The table below gives the effective electron mass, Young's modulus and elastic constant C33 of 11 crystals that contain barium, calculated with PBE in CP2K 2026.2. The mean atomic mass in the table follows from the chemical formula alone.

| crystal | structure | mean atomic mass (u) | electron mass (mₑ) | Young's modulus (GPa) | C33 (GPa) |
|---|---|---|---|---|---|
| Ba3Sc2S6 | I4/mmm | 63.11 | 0.999 | 61.02 | 82 |
| BaSrZr2O6 | I-42m | 50.34 | 0.673 | 218.88 | 305 |
| BaCaO2 | P-6m2 | 52.35 | 0.627 | 74.29 | 216 |
| BaPbF4 | R-3m | 70.09 | 0.600 | 63.03 | 90 |
| BaSrF4 | R-3m | 50.16 | 0.496 | 70.36 | 94 |
| Ba2ZrHfO6 | P4/mmm | 64.04 | 0.492 | 244.50 | 296 |
| Ba2TiPbO6 | P4mm | 62.57 | 0.489 | 163.15 | 130 |
| BaSrSO | R3m | 68.25 | 0.485 | 60.14 | 100 |
| Ba2NbAlO6 | P4/mmm | 49.05 | 0.416 | 248.62 | 203 |
| BaCa2AsP | P4mm | 64.68 | 0.305 | 25.90 | 39 |
| BaPbO2 | P4/mmm | 94.13 | 0.176 | 101.31 | 143 |

On the whole, the elastic constant C33 and the Young's modulus rise together: a higher elastic constant C33 mostly goes with a higher Young's modulus. Compare BaSrZr2O6 with Ba2NbAlO6: the elastic constant C33 is 305 GPa for BaSrZr2O6 and 203 GPa for Ba2NbAlO6, so BaSrZr2O6 has the higher elastic constant C33. Its Young's modulus, however, is lower, 218.88 GPa against 248.62 GPa.